Crystals of space group Pa-3 that contain tellurium: lattice parameter a and minimum optical phonon frequency

The table below gathers 6 crystals of space group Pa-3 that contain tellurium and gives their lattice parameter a and minimum optical phonon frequency, all calculated with PET-OMAD-S in UPET 0.3.1.

\begin{tabular}{lrr}
\hline
crystal & a (Å) & min. optical phonon at Γ (cm⁻¹) \\
\hline
MgTe2 & 7.00 & 51.14 \\
PdTe2 & 6.59 & 51.10 \\
RhTe2 & 6.45 & 59.63 \\
OsTe2 & 6.42 & 92.05 \\
RuTe2 & 6.40 & 90.94 \\
FeTe2 & 6.21 & 94.32 \\
\hline
\end{tabular}

There is a general trend linking the two properties. Crystals whose lattice parameter a is larger mostly have a minimum optical phonon frequency that is lower. The comparison between MgTe2 and PdTe2 breaks the pattern. The lattice parameter a is 7.00 Å for MgTe2 and 6.59 Å for PdTe2, but the minimum optical phonon frequency of MgTe2, 51.14 cm⁻¹, is higher than the 51.10 cm⁻¹ found for PdTe2. A near tie in lattice parameter a (6.45 Å for RhTe2, 6.42 Å for OsTe2) does not carry over to the minimum optical phonon frequency, which is 59.63 cm⁻¹ for RhTe2 and 92.05 cm⁻¹ for OsTe2.